For 11 films with (100) faces that contain sulfur, the electron affinity, ionisation energy and minimum direct gap were calculated with HISS using the unnamed code, and the results are collected in the table below. All structures were first relaxed with HSE06 and then used unchanged in the calculations.

| crystal | crystal structure | film | electron affinity (eV) | ionisation energy (eV) | minimum direct gap (eV) |
|---|---|---|---|---|---|
| SrS3(100) | Aea2 | 16.9 Å | 2.721 | 5.384 | 2.66 |
| Pb7Se2S5(100) | C2/m | 8.2 Å | 3.421 | 5.304 | 1.94 |
| BeAg2SnS4(100) | I-4 | 8.4 Å | 3.344 | 6.098 | 2.80 |
| AlAgHg2S4(100) | I-42m | 5.8 Å | 3.864 | 7.423 | 3.66 |
| Ag2GeTeS2(100) | Imm2 | 8.3 Å | 4.094 | 6.364 | 2.28 |
| Mg2CdSeS2(100) | Cmc2_1 | 12.3 Å | 3.157 | 7.174 | 4.02 |
| Cd3Hg2SeS4(100) | I-4m2 | 6.3 Å | 4.028 | 6.201 | 2.17 |
| CdHg2Se2S(100) | Cmc2_1 | 6.4 Å | 4.039 | 6.667 | 2.65 |
| Ag3AsS4(100) | Pmn2_1 | 11.6 Å | 3.937 | 6.740 | 2.80 |
| GaAg2BS4(100) | I-4 | 8.2 Å | 3.627 | 6.782 | 3.15 |
| InAg2BS4(100) | I-4 | 11.1 Å | 3.268 | 5.970 | 2.91 |

- There is a broad tendency for a larger minimum direct gap to go with a higher ionisation energy.
- Compare InAg2BS4(100) with CdHg2Se2S(100): the former has the larger minimum direct gap, at 2.91 eV against 2.65 eV, but its ionisation energy of 5.970 eV is lower than the 6.667 eV of CdHg2Se2S(100).
- For SrS3(100), the minimum direct gap is 2.66 eV and the ionisation energy 5.384 eV. For CdHg2Se2S(100), the figures are 2.65 eV and 6.667 eV, so a similar minimum direct gap comes with a clearly different ionisation energy.